The table gives calculated values for 6 sheets that contain selenium. It shows the energy above the bulk and electron affinity. We used optB88-vdW in CP2K 2026.2 for all of them.

```
crystal,form,energy above the bulk (J/m²),electron affinity (eV)
HfSe2,2 layers,0.403,5.2
WSe2,5 layers,0.414,4.0
WMoSe4,2 layers,0.416,4.0
HfSeS,2 layers,0.423,5.4
Ge2SeS,single layer,0.528,3.5
PtSeS,4 layers,0.571,5.2
```

The energy above the bulk is highest for PtSeS, at 0.571 J/m². It is lowest for HfSe2, at 0.403 J/m². The energy above the bulk does not tell us much about the electron affinity in this table. There is no clear pattern. Taking only the 3 crystals that contain sulfur, the mean energy above the bulk is 0.507 J/m². Taking all the others, it is 0.411 J/m².